Calculated density and volume per atom for elemental crystals

Each row of the table is one of 7 elemental crystals, and the columns give the density and volume per atom. All values come from calculations with PET-OMAD-S, run in UPET 0.3.1.

```json
[
  {"crystal": "Al", "structure": "P6_3/mmc", "density (g/cm³)": 2.76, "volume per atom (Å³)": 16.24},
  {"crystal": "Pd", "structure": "hcp", "density (g/cm³)": 12.10, "volume per atom (Å³)": 14.60},
  {"crystal": "Cu", "structure": "hcp", "density (g/cm³)": 9.31, "volume per atom (Å³)": 11.33},
  {"crystal": "Sn", "structure": "P-62m", "density (g/cm³)": 7.50, "volume per atom (Å³)": 26.28},
  {"crystal": "Ca", "structure": "hcp", "density (g/cm³)": 1.64, "volume per atom (Å³)": 40.62},
  {"crystal": "W", "structure": "hcp", "density (g/cm³)": 18.97, "volume per atom (Å³)": 16.09},
  {"crystal": "In", "structure": "hcp", "density (g/cm³)": 7.42, "volume per atom (Å³)": 25.69}
]
```

Crystals with a higher density mostly have a smaller volume per atom, though not in every case. Not every pair follows the trend. Sn, whose density is higher than that of Al (7.50 g/cm³ versus 2.76 g/cm³), has a volume per atom of 26.28 Å³, which is larger than the 16.24 Å³ found for Al. Sn is denser than Al even though its volume per atom is larger. The reason is that its atoms are heavier on average, 118.7 u against 27.0 u. The highest density in the table belongs to W, at 18.97 g/cm³. The lowest belongs to Ca, at 1.64 g/cm³.